Crystals that contain aluminium: densities of states near the Fermi level

Using TPSS in VASP, the densities of states near the Fermi level were calculated for 12 crystals that contain aluminium, and the results are tabulated below. The crystal structures had been relaxed beforehand with PBE. Unlike the other columns, the mean atomic mass comes from the formula alone.

```
crystal	structure	mean atomic mass (u)	DOS within 0.2 eV of the Fermi level (states/eV per atom)
La2AlBiO6	P4/mmm	60.98	0.429
AlGaAsN	R3m	46.41	0.141
AlInCoRu	P4mm	75.45	0.670
Al3Pt2	P-3m1	94.22	0.175
Al2GePbC	P3m1	69.16	0.234
Sr2AlCdBi4	I-4m2	143.82	0.241
TiAl4Co	R-3m	35.79	0.795
Al2B2Sb3As	R3m	64.47	0.082
AlFeBi2O6	Fm-3m	59.68	0.683
AlPt	P3m1	111.03	0.382
AlB3As2P2	R3m	33.90	0.153
TiAlSb2	P-4m2	79.59	0.813
```

The data show no evident relation between the mean atomic mass and the density of states near the Fermi level. Of all the entries, TiAlSb2 has the highest density of states near the Fermi level, at 0.813 states/eV per atom. The lowest density of states near the Fermi level, 0.082 states/eV per atom, is found for Al2B2Sb3As. The mean density of states near the Fermi level is 0.125 states/eV per atom over the 3 crystals that contain arsenic and 0.491 states/eV per atom over the remainder.